Values of density of states near the Fermi level and net spin moment per atom for 9 crystals of three elements are given below. They were computed with GPAW 26.7.0 with local orbitals using LDA. Structure relaxation was carried out with PBE+D3(BJ) prior to the calculations reported here. The mean atomic mass listed for each crystal follows directly from its formula.

<table>
<tr><th>crystal</th><th>mean atomic mass (u)</th><th>DOS within 0.2 eV of the Fermi level (states/eV per atom)</th><th>net moment per atom (μB)</th></tr>
<tr><td>VPtSe4 (P2/m)</td><td>94</td><td>0.51</td><td>0.20</td></tr>
<tr><td>VSnSe4 (P-3m1)</td><td>81</td><td>0.47</td><td>0.18</td></tr>
<tr><td>VAsSe4 (P-6m2)</td><td>74</td><td>0.49</td><td>0.14</td></tr>
<tr><td>VAlTe4 (P-6m2)</td><td>98</td><td>0.76</td><td>0.10</td></tr>
<tr><td>VBiTe4 (P-6m2)</td><td>128</td><td>0.75</td><td>0.09</td></tr>
<tr><td>VGaTe4 (P-6m2)</td><td>105</td><td>0.96</td><td>0.01</td></tr>
<tr><td>VSeS (P-6m2)</td><td>54</td><td>1.02</td><td>0.00</td></tr>
<tr><td>VMoS4 (P-6m2)</td><td>46</td><td>0.51</td><td>0.00</td></tr>
<tr><td>Re2TeS3 (P3m1)</td><td>99</td><td>0.79</td><td>0.00</td></tr>
</table>

Density of states near the Fermi level: maximum 1.02 states/eV per atom for VSeS, minimum 0.47 states/eV per atom for VSnSe4. A higher density of states near the Fermi level mostly goes with a smaller net spin moment per atom.

One exception: density of states near the Fermi level is 0.76 states/eV per atom for VAlTe4 and 0.51 states/eV per atom for VMoS4, while net spin moment per atom is 0.10 μB for VAlTe4 and 0.00 μB for VMoS4, so the net spin moment per atom of VAlTe4 is larger despite its higher density of states near the Fermi level. The 4 crystals that contain tellurium have a mean density of states near the Fermi level of 0.81 states/eV per atom. For the others, the mean is 0.60 states/eV per atom.